Table of mean nearest-neighbour distance and formation energy for crystals that contain cadmium

Listed below are the mean nearest-neighbour distance and formation energy of 18 crystals that contain cadmium, each computed at the PBEsol level with VASP 6.6.1.

```
crystal                 mean nearest-neighbour distance (Å)  formation energy (eV/atom)
In2CdAg5 (I4/mmm)                                     2.931                      −0.047
Ca2Cd6SiGe (P4mm)                                     2.768                      −0.170
Li2CdSiSe4 (I-4)                                      2.394                      −0.800
Zn2Cd2TeSeS2 (P-42_1m)                                2.474                      −0.564
Mg2Cd5S7 (R3m)                                        2.489                      −0.844
CdCu2SnO4 (P-3m1)                                     1.900                      −0.822
Cd3HgTeS3 (Cm)                                        2.564                      −0.427
Cd2HgS3 (Cmc2_1)                                      2.528                      −0.469
CdCu7O8 (P3m1)                                        1.927                      −0.509
CdSn2Pb3Se6 (Cmmm)                                    2.905                      −0.484
CdCuO2 (P2_1/m)                                       1.969                      −0.785
La2CdSnO6 (P2_1/c)                                    2.146                      −2.507
Cd2AsI (R-3m)                                         2.864                      −0.237
CaCdSn (P-62m)                                        3.017                      −0.552
Cd5Se2S3 (I-4m2)                                      2.562                      −0.591
Mn2CdPdSb2 (R3m)                                      2.667                       0.166
MgZnCd2TeSe3 (P1)                                     2.535                      −0.672
Al4CdCuO8 (F-43m)                                     1.938                      −2.433
```

On the whole, the formation energy and the mean nearest-neighbour distance rose together: crystals whose formation energy was higher mostly also had a larger mean nearest-neighbour distance. For CdCu7O8 and Mg2Cd5S7, the relation was reversed: CdCu7O8 had the higher formation energy (−0.509 eV/atom, compared with −0.844 eV/atom), yet its mean nearest-neighbour distance (1.927 Å) was smaller than that of Mg2Cd5S7 (2.489 Å). The mean nearest-neighbour distance was largest for CaCdSn (3.017 Å) and smallest for CdCu2SnO4 (1.900 Å).